For 16 crystals that contain strontium I have computed the minimum direct gap and volume per atom with revTPSS, using VASP. The results are collected in the table below. The column of mean atomic masses stands apart from the others: its values follow from the composition alone.

\begin{tabular}{lrrr}
\hline
crystal & mean atomic mass (u) & minimum direct gap (eV) & volume per atom (Å³) \\
\hline
Sr3SbAs (Pm-3m) & 91.91 & 0.3 & 39.54 \\
SrZn2As2 (P-3m1) & 73.64 & 0.5 & 22.11 \\
Sr4SeS3 (Pm-3m) & 65.70 & 2.5 & 28.47 \\
SrS (rock salt) & 59.84 & 3.0 & 27.64 \\
Sr2CdWO6 (Fm-3m) & 56.75 & 3.0 & 14.15 \\
SrZrN2 (R-3m) & 51.71 & 0.7 & 14.61 \\
Sr2HfTiO6 (P4/mmm) & 49.76 & 2.2 & 13.10 \\
Sr2TaAlO6 (Fm-3m) & 47.92 & 3.6 & 11.93 \\
SrSb2O6 (P-31m) & 47.46 & 3.4 & 14.82 \\
SrZrO3 (cubic perovskite) & 45.37 & 3.7 & 14.41 \\
Sr2TiSnO6 (P4/mmm) & 43.78 & 2.4 & 12.95 \\
Sr2ZrTiO6 (P4/mmm) & 41.03 & 2.2 & 13.32 \\
Sr2ScNbO6 (I4/m) & 40.91 & 3.0 & 13.39 \\
SrTiN2 (P4/nmm) & 40.88 & 0.8 & 14.61 \\
Sr2NbAlO6 (I4/m) & 39.11 & 2.9 & 12.06 \\
SrZrAl2O6 (P4/mmm) & 32.88 & 2.4 & 10.10 \\
\hline
\end{tabular}

By and large, mean atomic mass and volume per atom move in the same direction in this table. I note an exception in Sr2TaAlO6 and SrTiN2. Although Sr2TaAlO6 has a higher mean atomic mass (47.92 u) than SrTiN2 (40.88 u), its volume per atom of 11.93 Å³ is smaller than the 14.61 Å³ found for SrTiN2.